Here we look at 11 point defects in crystals that contain tin. Their maximum shift of a host atom, defect formation energy and outward shift of the neighbours were calculated with PET-OMAD-S, using UPET 0.3.1, and are given in the table.

| crystal | crystal structure | defect | max. shift of a host atom (Å) | defect formation energy (eV) | mean outward shift of neighbours (Å) |
|---|---|---|---|---|---|
| W2SnSe2S4 | – | Sn-on-Se antisite (8-fold site), sheet, cell of 27 atoms | 0.428 | 1.720 | −0.02 |
| HfSn3S8 | R-3m | Sn-on-S antisite (next to 3 Sn), cell of 24 atoms | 0.405 | 0.774 | 0.01 |
| Sn4As3 | R-3m | As vacancy (site 1 of 2), cell of 27 atoms | 0.383 | 0.850 | −0.21 |
| Si4Ge2SnC3 | P3m1 | C-on-Ge antisite (site 1 of 2), cell of 30 atoms | 0.378 | −0.767 | −0.34 |
| Si2Ge3Sn | P3m1 | Sn-on-Si antisite (site 1 of 2), cell of 24 atoms | 0.235 | 0.094 | 0.16 |
| Si3Ge3Sn2C2 | R3m | Sn-on-Ge antisite (next to 3 Si), cell of 30 atoms | 0.187 | 0.834 | 0.17 |
| In3Au2Sn | R3m | In vacancy (site 3 of 3), cell of 23 atoms | 0.141 | 0.825 | 0.05 |
| AlCu6Sn | Pmm2 | Cu vacancy (site 1 of 4), cell of 31 atoms | 0.132 | 0.670 | 0.00 |
| GeSn4Te4Se | R3m | Ge-on-Sn antisite (site 4 of 4), cell of 30 atoms | 0.124 | 0.444 | −0.10 |
| CaHfAg2Sn4 | P4/mmm | Ag vacancy (next to 4 Ca and 8 Sn), cell of 31 atoms | 0.074 | 0.249 | 0.00 |
| SnC | P6_3mc | C vacancy (site 2 of 2), cell of 31 atoms | 0.031 | 0.021 | −0.01 |

The defect formation energy and the outward shift of the neighbours do not seem to be connected in any clear way here. Looking at the outward shift of the neighbours, the two ends are the Sn-on-Ge antisite in Si3Ge3Sn2C2 (0.17 Å) and the C-on-Ge antisite in Si4Ge2SnC3 (−0.34 Å). The As vacancy in Sn4As3 and the Sn-on-Ge antisite in Si3Ge3Sn2C2 have nearly the same defect formation energy (0.850 eV and 0.834 eV), but their outward shifts of the neighbours are clearly different (−0.21 Å and 0.17 Å). For these neutral defects, the energies assume that atoms are exchanged with the pure elements.